Listed below are the calculated density of states near the Fermi level and work function of 9 films with (100) faces. The calculations were done with BLYP in SIESTA 5.4.2. Before these calculations, the structures were relaxed with a different method, PBEsol.

```
crystal,crystal structure,film,DOS within 0.2 eV of the Fermi level (states/eV per atom),work function (eV)
LiSc(100),P4/nmm,9.6 Å,1.33,1.96
Ti2Co(100),I4/mmm,11.8 Å,1.17,2.75
MnFe6(100),C2/m,13.1 Å,1.06,3.65
Hf4ZnAu(100),C2/m,22.7 Å,1.02,3.05
Hf2Pd(100),I4/mmm,6.5 Å,0.70,2.67
TiSi(100),Cmmm,14.5 Å,0.64,3.16
NiB(100),Cmcm,4.3 Å,0.54,4.34
WO2(100),rutile,5.0 Å,0.52,5.93
TiNbO4(100),I-4m2,5.9 Å,0.38,3.20
```

Among the crystals in the table, LiSc(100) has the highest density of states near the Fermi level (1.33 states/eV per atom) and TiNbO4(100) has the lowest density of states near the Fermi level (0.38 states/eV per atom). Looking down the table, one sees that the density of states near the Fermi level mostly runs opposite to the work function: crystals with a larger work function usually have a lower density of states near the Fermi level. The trend does not hold for MnFe6(100) and Hf2Pd(100). Although MnFe6(100) has the larger work function of the two (3.65 eV against 2.67 eV), its density of states near the Fermi level is higher than that of Hf2Pd(100) (1.06 states/eV per atom against 0.70 states/eV per atom).